Mean nearest-neighbour distance, maximum zone-centre phonon frequency without LO shift and density of crystals of space group P4/mmm

This table covers 12 crystals of space group P4/mmm. Their mean nearest-neighbour distance, maximum zone-centre phonon frequency without LO shift and density were calculated with PET-MAD-S 1.6 using UPET.

```
crystal      mean nearest-neighbour distance (Å)  max. phonon at Γ, no LO shift (cm⁻¹)  density (g/cm³)
ScGaN2                                    2.1848                                   575              5.6
AlSnS2F                                   2.3071                                   510              4.5
LaH2F                                     2.3384                                  1057              2.6
ScP2S4Cl                                  2.3853                                   327              2.4
SrLi4Se2Br2                               2.6331                                   444              3.1
TaNbRu2                                   2.7125                                   193             12.4
Cs2AgAsCl6                                2.7330                                   246              3.8
AlTlAs2                                   2.7781                                   249              7.0
NaInICl                                   3.1038                                   173              3.6
Rb2ClF                                    3.1228                                   183              3.1
NaSnIBr2                                  3.1517                                    77              3.5
Cs3Tl2Cl5                                 3.4515                                   168              5.0
```

Sorting the table by maximum zone-centre phonon frequency without LO shift does not bring the densities into any clear order.